Crystals that contain germanium and their calculated minimum direct gaps

The following table summarizes the minimum direct gaps of 6 crystals that contain germanium, as calculated with VASP at the HSE06 level. The structures used here were obtained from a preceding relaxation with rev-vdW-DF2. The mean atomic mass was obtained from the formula and not from the calculations.

| crystal | structure | minimum direct gap (eV) | mean atomic mass (u) |
|---|---|---|---|
| GeH4 | P2_12_12_1 | 7.06 | 15 |
| Ge2As2Te4S | R3m | 0.64 | 93 |
| GeBi2Sb2I2 | R-3m | 0.43 | 141 |
| GeBi2As2I2 | R-3m | 0.45 | 128 |
| GeBi2Te4 | R3m | 0.48 | 143 |
| GeSb2Se4 | R3m | 0.50 | 90 |

Of all entries, GeH4 shows the largest minimum direct gap (7.06 eV) and GeBi2Sb2I2 the smallest (0.43 eV). Crystals with a larger minimum direct gap tend to have a lower mean atomic mass. This tendency does not hold for Ge2As2Te4S and GeSb2Se4. Although Ge2As2Te4S has the larger minimum direct gap of the two (0.64 eV against 0.50 eV), its mean atomic mass, 93 u, is higher than that of GeSb2Se4, 90 u.